## Density and volume per atom of crystals that contain boron

Using VASP at the r2SCAN level, we calculated the density and volume per atom of 12 crystals that contain boron. The values are listed below. No calculation was needed for the mean atomic mass, which is obtained from the formula.

| crystal | structure | mean atomic mass (u) | density (g/cm³) | volume per atom (Å³) |
|---|---|---|---|---|
| HfB | zinc blende | 94.65 | 8.8 | 17.85 |
| B4Bi3P | I-42m | 87.64 | 8.1 | 17.91 |
| Ir2SiB2 | I4/mmm | 86.83 | 12.6 | 11.48 |
| Sr3ZnB2 | P6/mmm | 58.31 | 3.1 | 30.89 |
| ZrB | NiAs type | 51.02 | 5.5 | 15.44 |
| ZrCo3B2 | P6/mmm | 48.27 | 7.9 | 10.15 |
| Ru2B3 | P6_3/mmc | 46.91 | 8.3 | 9.38 |
| Zr2B3 | P-3m1 | 42.98 | 5.2 | 13.63 |
| ZrB3 | I4/mmm | 30.91 | 4.9 | 10.46 |
| Si2B3 | P-3m1 | 17.72 | 3.2 | 9.30 |
| MgB | CsCl type | 17.56 | 2.4 | 11.97 |
| ScB12 | Fm-3m | 13.44 | 2.9 | 7.81 |

Ir2SiB2 has the highest density in the table, at 12.6 g/cm³, whereas the lowest density belongs to MgB, at 2.4 g/cm³. The density and the mean atomic mass broadly move together. A crystal with a higher density will usually have a higher mean atomic mass, though not always. The trend does not hold everywhere. Compare Ru2B3 and Sr3ZnB2, with a density of 8.3 g/cm³ and 3.1 g/cm³ respectively. Although Ru2B3 has the higher density, its mean atomic mass of 46.91 u is lower than the 58.31 u found for Sr3ZnB2. The heavier atoms of Sr3ZnB2 would on their own raise its density, but they take up more room than those of Ru2B3, at 30.89 Å³ per atom compared with 9.38 Å³. As density is mean atomic mass over volume per atom, the larger volume decides the outcome.